### Table of elastic constant C44 and volume per atom: crystals that contain platinum

For 10 crystals that contain platinum, the elastic constant C44 and volume per atom were calculated with PET-OMAD-S using UPET 0.3.1, and the table gives the results.

| crystal | structure | C44 (GPa) | volume per atom (Å³) |
|---|---|---|---|
| Lu2Pt2BiSb | R3m | 49 | 23.170 |
| PtSb2 | Pa-3 | 47 | 22.487 |
| Ag2Pt | antifluorite | 2 | 19.553 |
| TiPtSn | half-Heusler | 63 | 19.408 |
| Mg2HgPt | P6_3/mmc | 15 | 19.169 |
| TiPtMo6 | Pm-3 | 85 | 15.377 |
| PtRhMo6 | Pm-3 | 67 | 15.075 |
| AgPtRu3 | R3m | 78 | 14.305 |
| LiZnPt6 | P4/mmm | 110 | 14.242 |
| Al2PtRh | P4/mmm | 97 | 13.701 |

In most pairs, the crystal with the larger volume per atom has the lower elastic constant C44. The tendency fails for Lu2Pt2BiSb and Ag2Pt. Although Lu2Pt2BiSb has the larger volume per atom, 23.170 Å³ against 19.553 Å³, its elastic constant C44 of 49 GPa is higher than the 2 GPa of Ag2Pt.

The volume per atom barely differs between TiPtSn (19.408 Å³) and Mg2HgPt (19.169 Å³), while the elastic constant C44 does: 63 GPa against 15 GPa. Of all entries, LiZnPt6 reaches the highest elastic constant C44 (110 GPa) and Ag2Pt the lowest (2 GPa).